The calculations used PBEsol as implemented in Quantum ESPRESSO. They were carried out for 6 crystals of space group C2/m that contain nitrogen. The table gives the resulting density, formation energy and volume per atom. Unlike the other columns, the mean atomic mass is fixed by the formula.

| crystal | density (g/cm³) | formation energy (eV/atom) | mean atomic mass (u) | volume per atom (Å³) |
|---|---|---|---|---|
| Hf8C3N3 | 13.3 | −1.277 | 107.57 | 13.46 |
| HfMo5N6 | 10.2 | −0.803 | 61.86 | 10.06 |
| AlIn4N5 | 7.9 | −0.083 | 55.63 | 11.70 |
| ZrMo5N6 | 9.0 | −0.794 | 54.58 | 10.11 |
| TiMo5N6 | 8.7 | −0.845 | 50.97 | 9.70 |
| Ti4CN3 | 5.4 | −1.726 | 30.69 | 9.44 |

The mean atomic mass and the volume per atom tend to rise together. This holds for most, though not necessarily all, entries. HfMo5N6 does not fit this pattern when set beside AlIn4N5. Its mean atomic mass is higher, 61.86 u against 55.63 u. Its volume per atom is smaller, 10.06 Å³ against 11.70 Å³. The series TiMo5N6 9.70 Å³, ZrMo5N6 10.11 Å³, HfMo5N6 10.06 Å³ follows one group of the periodic table downward. The volume per atom shows no steady trend along it.